VASP calculations at the PBE level provide the substitution energy and gap between filled and empty levels listed here for 6 titanium-doped crystals that contain silicon.

| crystal | crystal structure | defect | substitution energy (eV) | gap between filled and empty levels (eV) |
|---|---|---|---|---|
| HfPtSi | Pnma | Ti-doped, cell of 24 atoms | 0.3 | 0.00 |
| SrCa2MgSi2 | P2_1/c | Ti-doped, cell of 24 atoms | 1.4 | 0.00 |
| TaInSi2O8 | I-4m2 | Ti-doped, cell of 48 atoms | -2.9 | 0.18 |
| Y2Si2O7 | C2/m | Ti-doped, cell of 44 atoms | 3.0 | 0.40 |
| Sc2Si2O7 | C2/m | Ti-doped, cell of 33 atoms | 2.3 | 0.46 |
| ZrSiO4 | I-4m2 | Ti-doped, −3.6% biaxial strain in the (001) plane, cell of 30 atoms | 0.2 | 2.52 |

In these data, gap between filled and empty levels and substitution energy do not appear to be related in any clear way. The defects are neutral, and their energies are for atoms exchanged with the pure elements.